**Calculated surface energy, minimum direct gap and ionisation energy for films with (0001) faces**

VASP 6.6.1 was used to calculate the surface energy, minimum direct gap and ionisation energy of 12 films with (0001) faces with PBE, and the results were entered in the table.

\begin{tabular}{lrrrrr}
\hline
crystal & crystal structure & film & surface energy (J/m²) & minimum direct gap (eV) & ionisation energy (eV) \\
\hline
K3P(0001) & P6\_3/mmc & 10.1 Å & 0.21 & 0.3 & 2.10 \\
Na3P(0001) & P6\_3/mmc & 13.3 Å & 0.33 & 0.5 & 2.66 \\
Y2O3(0001) & R-3c & 15.2 Å & 1.36 & 2.4 & 3.46 \\
CaMg2Bi2(0001) & P-3m1 & 15.2 Å & 0.48 & 0.5 & 3.80 \\
HfC(0001) & P6\_3/mmc & 11.6 Å & 1.62 & 0.4 & 3.92 \\
MgGeO3(0001) & R-3 & 4.6 Å & 0.94 & 3.3 & 5.02 \\
Rh2S3(0001) & R-3c & 7.9 Å & 0.96 & 0.5 & 5.11 \\
AlN(0001) & P6\_3/mmc & 10.4 Å & 0.78 & 3.5 & 5.34 \\
Tl6TeO6(0001) & R-3 & 7.5 Å & 0.11 & 1.8 & 5.50 \\
Lu2O3(0001) & P-3m1 & 11.5 Å & 0.74 & 4.0 & 6.62 \\
LaCl3(0001) & P6\_3/m & 8.8 Å & 0.27 & 3.7 & 7.22 \\
GeO2(0001) & P3\_121 & 11.5 Å & 0.43 & 3.5 & 8.31 \\
\hline
\end{tabular}

HfC(0001) showed the highest surface energy in the table (1.62 J/m²), while the lowest surface energy, 0.11 J/m², was found for Tl6TeO6(0001). No clear relation between the surface energy and the ionisation energy appeared in this table.